Here we collect calculated mean nearest-neighbour distance, density and minimum direct gap for 12 crystals of three elements. The calculations used MS2 and were run in VASP 6.6.1. The mean atomic mass is included for reference. It is fixed by the formula, not computed.

| crystal | mean atomic mass (u) | mean nearest-neighbour distance (Å) | density (g/cm³) | minimum direct gap (eV) |
|---|---|---|---|---|
| CaCN2 (R-3m) | 20 | 1.54 | 2.3 | 4.551 |
| YAl2N3 (P3m1) | 31 | 1.94 | 4.0 | 2.936 |
| ZrGeO4 (Pmn2_1) | 38 | 1.95 | 5.6 | 2.231 |
| MgHfO3 (P4mm) | 50 | 2.00 | 6.2 | 2.689 |
| HfSnO4 (Cmmm) | 60 | 2.07 | 8.2 | 2.732 |
| HfPbO3 (P4mm) | 87 | 2.12 | 10.3 | 2.711 |
| MgWN2 (P6_3/mmc) | 59 | 2.13 | 10.2 | 1.849 |
| LaNbO4 (P-4m2) | 49 | 2.17 | 6.5 | 2.199 |
| PbZrO3 (cubic perovskite) | 69 | 2.24 | 8.1 | 2.429 |
| GaAlP2 (P-4m2) | 40 | 2.36 | 3.2 | 1.984 |
| In4AsP3 (P-43m) | 78 | 2.57 | 4.9 | 0.728 |
| Cd3Hg2Se5 (I-4m2) | 113 | 2.66 | 6.5 | 0.148 |

Crystals with a larger mean nearest-neighbour distance mostly have a smaller minimum direct gap, though this is a tendency and not a strict rule. Compare HfPbO3 with ZrGeO4. Although HfPbO3 has the larger mean nearest-neighbour distance (2.12 Å versus 1.95 Å), its minimum direct gap of 2.711 eV is larger than the 2.231 eV of ZrGeO4. If we separate out the 3 crystals that contain nitrogen, their mean minimum direct gap comes to 3.112 eV, against 1.983 eV for the rest. Looking at the minimum direct gap column, the largest value is 4.551 eV for CaCN2 and the smallest is 0.148 eV for Cd3Hg2Se5.